Computed electron affinity and ionisation energy of single layers that contain selenium

This page collects the electron affinity and ionisation energy of 11 single layers that contain selenium, as calculated with HSE06 in VASP 6.6.1. The geometries used here come from an earlier relaxation with PBE.

| crystal | electron affinity (eV) | ionisation energy (eV) |
|---|---|---|
| Zr4Te3SeS4 | 4.727 | 5.19 |
| Hf3TeSe5 | 4.733 | 5.58 |
| Hf3TiSe8 | 5.017 | 5.96 |
| BiSbSe3 | 4.897 | 6.03 |
| Zr2TeSe3 | 5.201 | 6.08 |
| Hf2TiSe3S3 | 4.973 | 6.13 |
| ZrSe2 | 4.940 | 6.14 |
| TiSn2Se6 | 5.537 | 6.23 |
| ZrHfSnSe6 | 5.613 | 6.38 |
| HfSnSe2S2 | 6.221 | 6.41 |
| ZrHfSeS3 | 5.038 | 6.70 |

There is a general tendency here: where the electron affinity is larger, the ionisation energy is usually higher as well. This does not hold for Hf3TiSe8 and ZrSe2. The electron affinity of Hf3TiSe8 is larger (5.017 eV against 4.940 eV), but its ionisation energy of 5.96 eV is lower than the 6.14 eV of ZrSe2. The 3 crystals that contain tin have a mean electron affinity of 5.790 eV, compared with 4.941 eV for the rest.